### Crystals that contain arsenic: calculated minimum direct gap and mean nearest-neighbour distance

The table below lists the minimum direct gap and mean nearest-neighbour distance of 11 crystals that contain arsenic. All values were calculated with PBE in VASP.

\begin{tabular}{lrr}
\hline
crystal & minimum direct gap (eV) & mean nearest-neighbour distance (Å) \\
\hline
Bi4AsTe4I (C2/m) & 0.150 & 3.09 \\
RbLaAl2As2 (Pm) & 0.267 & 2.80 \\
NaLaAl2As2 (Pm) & 0.325 & 2.71 \\
GaSb2AsP2 (Cm) & 0.585 & 2.50 \\
B3Sb2As (P3m1) & 0.617 & 2.18 \\
Al2Ga3As5 (I-4m2) & 0.725 & 2.49 \\
Ga2AsP (Pmc2\_1) & 0.823 & 2.41 \\
Tl6SbAsO6 (Cm) & 1.302 & 2.19 \\
ScAs (zinc blende) & 1.569 & 2.65 \\
BiAsO4 (I4\_1/a) & 2.898 & 1.85 \\
Al4As3PO16 (I-4) & 4.348 & 1.68 \\
\hline
\end{tabular}

Of all entries, Bi4AsTe4I shows the largest mean nearest-neighbour distance, at 3.09 Å, while Al4As3PO16 shows the smallest mean nearest-neighbour distance, at 1.68 Å. Looking down the table, one sees that the minimum direct gap mostly runs opposite to the mean nearest-neighbour distance: crystals with a larger mean nearest-neighbour distance usually have a smaller minimum direct gap. A comparison of ScAs with B3Sb2As runs against this tendency: ScAs has a larger mean nearest-neighbour distance (2.65 Å against 2.18 Å), and yet its minimum direct gap, 1.569 eV, is larger than the 0.617 eV of B3Sb2As.